### Crystals of three elements: effective electron mass, band gap and effective hole mass

The effective electron mass, band gap and effective hole mass shown for these 8 crystals of three elements come from rVV10 calculations run in Quantum ESPRESSO. The geometries used here had been relaxed with PBEsol.

```
crystal,structure,electron mass (mₑ),band gap (eV),hole mass (mₑ)
GaIn2P3,I-4m2,0.065,0.7,0.14
HfTiO4,R-3m,1.023,1.6,0.66
Cd2As2O7,C2/m,0.265,1.6,1.59
Be4Te3Se,P-4m2,0.354,1.8,0.30
KLaS2,R-3m,0.649,2.5,0.77
Mg2As2O7,C2/m,0.391,3.2,1.35
KBrO3,R3m,0.646,3.6,1.38
LaYO3,P-3m1,1.038,3.9,8.57
```

The band gap ranges from 0.7 eV for GaIn2P3 to 3.9 eV for LaYO3. Crystals with a larger effective hole mass tend to have a larger band gap, though not in every case. Cd2As2O7 has a larger effective hole mass than KLaS2 (1.59 mₑ against 0.77 mₑ). Its band gap, at 1.6 eV, is nevertheless smaller than the 2.5 eV of KLaS2. Crystals that contain oxygen, 5 in number, average 2.8 eV in band gap. The remaining ones average 1.7 eV.